The table lists the volume per atom and density of 9 crystals of space group P-6m2 that contain sulfur, calculated with PBE in Quantum ESPRESSO. The mean atomic mass follows directly from each formula.

\begin{tabular}{lrrr}
\hline
crystal & volume per atom (Å³) & density (g/cm³) & mean atomic mass (u) \\
\hline
Y2Se2S & 30.110 & 4.1 & 73.6 \\
TaSbS2 & 21.141 & 7.2 & 91.7 \\
La2SnS2N2 & 20.918 & 5.5 & 69.8 \\
ZrIn2S2N2 & 18.153 & 5.4 & 59.0 \\
CoCuS2 & 16.441 & 4.7 & 46.6 \\
BaSrV2S6 & 21.719 & 4.0 & 51.9 \\
Sc2GaInS6 & 22.395 & 3.5 & 46.7 \\
BaSrTi2S6 & 22.667 & 3.8 & 51.3 \\
Ca4MnS5 & 26.901 & 2.3 & 37.6 \\
\hline
\end{tabular}

Density and volume per atom tend to move in opposite directions, a higher density mostly paired with a smaller volume per atom. Compare Y2Se2S with Sc2GaInS6: density 4.1 g/cm³ against 3.5 g/cm³, volume per atom 30.110 Å³ against 22.395 Å³. The density of Y2Se2S is higher, and still its volume per atom is larger.

Although Y2Se2S has the larger volume per atom, it is the denser crystal, because its atoms are heavier on average: 73.6 u against 46.7 u for Sc2GaInS6. Density is mean atomic mass over volume per atom, so the heavier atoms outweigh the extra volume. The volume per atom ranges from 16.441 Å³ for CoCuS2 to 30.110 Å³ for Y2Se2S.